**Change in volume per atom and substitution energy calculated for indium-doped crystals that contain tellurium**

The 6 indium-doped crystals that contain tellurium in the table below were treated with PET-OMat-S+D3(BJ) in UPET, and their calculated change in volume per atom and substitution energy are listed.

```
crystal     crystal structure                                                                defect  change in volume (%)  substitution energy (eV)
WMoTeS3                  P3m1                                            In-doped, cell of 24 atoms                  2.53                       3.9
Mo4TeSe3S4               P3m1                                            In-doped, cell of 36 atoms                  1.46                       3.5
ZnTe                 wurtzite  In-doped, +0.8% biaxial strain in the (0001) plane, cell of 36 atoms                  0.73                       0.6
CdTe                 wurtzite                                            In-doped, cell of 36 atoms                  0.52                       0.4
SrHfSb2Te2               P4mm                                            In-doped, cell of 24 atoms                  0.79                       0.4
Hg3TeS2                  P3m1                                            In-doped, cell of 24 atoms                  0.53                      −0.7
```

At 2.53 %, the change in volume per atom of In-doped WMoTeS3 is the largest in the set. The smallest value, 0.52 %, belongs to In-doped CdTe. Crystals with a higher substitution energy generally have a larger change in volume per atom as well. In-doped ZnTe and In-doped SrHfSb2Te2 depart from this pattern: with 0.6 eV against 0.4 eV, In-doped ZnTe has the higher substitution energy, yet its change in volume per atom of 0.73 % is smaller than the 0.79 % found for In-doped SrHfSb2Te2. Of the crystals in the table, 3 contain sulfur. Their mean change in volume per atom is 1.51 %, whereas the remaining crystals average 0.68 %. The defects are neutral, and their energies are for atoms exchanged with the pure elements.